Calculated mean nearest-neighbour distance and Fermi velocity of crystals of space group P-6m2 that contain carbon

The table lists mean nearest-neighbour distance and Fermi velocity for 9 crystals of space group P-6m2 that contain carbon, calculated with PBEsol in SIESTA.

| crystal | mean nearest-neighbour distance (Å) | mean Fermi velocity (×10⁵ m/s) |
|---|---|---|
| CoBC | 1.84 | 1.99 |
| Nb2SiC | 2.36 | 3.17 |
| ZrMoC2 | 2.21 | 4.20 |
| ZrTaC2 | 2.25 | 4.48 |
| NbVCN | 2.04 | 4.75 |
| ZrWC2 | 2.21 | 4.84 |
| W2SiC | 2.29 | 4.90 |
| TiNbCN | 2.08 | 5.19 |
| W2CO | 2.19 | 5.53 |

Of all entries, CoBC shows the smallest mean nearest-neighbour distance, 1.84 Å, and Nb2SiC the largest mean nearest-neighbour distance, 2.36 Å. No clear trend links Fermi velocity to mean nearest-neighbour distance in this table.